Densities of states near the Fermi level calculated for crystals that contain selenium

The table contains 8 crystals that contain selenium together with their densities of states near the Fermi level, which were calculated with optB88-vdW in SIESTA. All crystals had first been relaxed with PBE+D3(BJ), and these structures were then used for the calculations. The mean atomic mass in the table was not a result of the calculations but followed directly from the formula of each crystal.

```
crystal      structure  mean atomic mass (u)  DOS within 0.2 eV of the Fermi level (states/eV per atom)
NbSbSe4           P2/m                    88                                                       0.21
TaFeSe4             Cm                    92                                                       0.31
GaAuSeS          P-6m2                    94                                                       0.36
HfTaSe2S2         P3m1                    97                                                       0.39
TaMoSe2S2        P-6m2                    83                                                       0.45
NbMoSe4          P-6m2                    84                                                       0.48
Mo3Se4            R-3m                    86                                                       0.63
Na2Ga2TeSe3        R3m                    69                                                       0.91
```

Of all the crystals in the table, Na2Ga2TeSe3 had the highest density of states near the Fermi level (0.91 states/eV per atom), and NbSbSe4 had the lowest density of states near the Fermi level (0.21 states/eV per atom). I found that a higher mean atomic mass usually went together with a lower density of states near the Fermi level. This did not hold for HfTaSe2S2 and NbSbSe4. The mean atomic mass of HfTaSe2S2 was higher, 97 u against 88 u, yet its density of states near the Fermi level was higher, 0.39 states/eV per atom against 0.21 states/eV per atom.